Crystals that contain hydrogen: Debye temperature and longitudinal speed of sound

We calculate the Debye temperature and longitudinal speed of sound of 17 crystals that contain hydrogen. We use r2SCAN and run the calculations in the unnamed plane-wave code. The table below shows the results. We list the mean atomic mass for comparison. It comes from the formula, not from the calculations.

```
crystal                mean atomic mass (u)  elastic Debye temperature (K)  longitudinal speed of sound (km/s)
NaH3SO5 (Cc)                             14                          380.8                               4.655
ScH2 (fluorite)                          16                          805.6                               8.348
Na2H6SeSO10 (P1)                         16                          344.9                               4.314
TiH2 (I4/mmm)                            17                          439.4                               6.823
NaH3SeO5 (Cc)                            18                          317.9                               4.059
Ag2H6SeSO10 (P1)                         25                          212.0                               3.441
PdSnH6 (R-3)                             29                          316.7                               3.138
YH2 (fluorite)                           30                          529.3                               6.130
CoPtH6 (R-3)                             33                          369.1                               3.686
MoH2 (fluorite)                          33                          618.4                               6.750
Cs2LiGaH4F2 (C2/m)                       38                          241.3                               3.234
CsRb3H4 (Pm-3m)                          49                          180.0                               2.776
LuH2 (fluorite)                          59                          411.6                               4.498
Cs3RbH4 (Pm-3m)                          61                          153.5                               2.452
Ba2Fe2H2Se2O (I4/mmm)                    62                          307.1                               4.370
Ba8As4H2O (I4/mmm)                       94                          211.4                               3.607
Ba8Sb4H2O (I4/mmm)                      107                          208.6                               3.522
```

Crystals with a higher Debye temperature mostly have a higher longitudinal speed of sound as well. An exception is PdSnH6 against Ba8As4H2O: PdSnH6 has the higher Debye temperature of the two (316.7 K against 211.4 K), yet its longitudinal speed of sound of 3.138 km/s is lower than that of Ba8As4H2O (3.607 km/s). CoPtH6 and Ba2Fe2H2Se2O give one more counterexample. Here CoPtH6 has the higher Debye temperature: 369.1 K versus 307.1 K. But the longitudinal speed of sound of CoPtH6 is 3.686 km/s, and that value is lower than the 4.370 km/s of Ba2Fe2H2Se2O. ScH2 has the highest Debye temperature in the table, at 805.6 K. Cs3RbH4 has the lowest, at 153.5 K.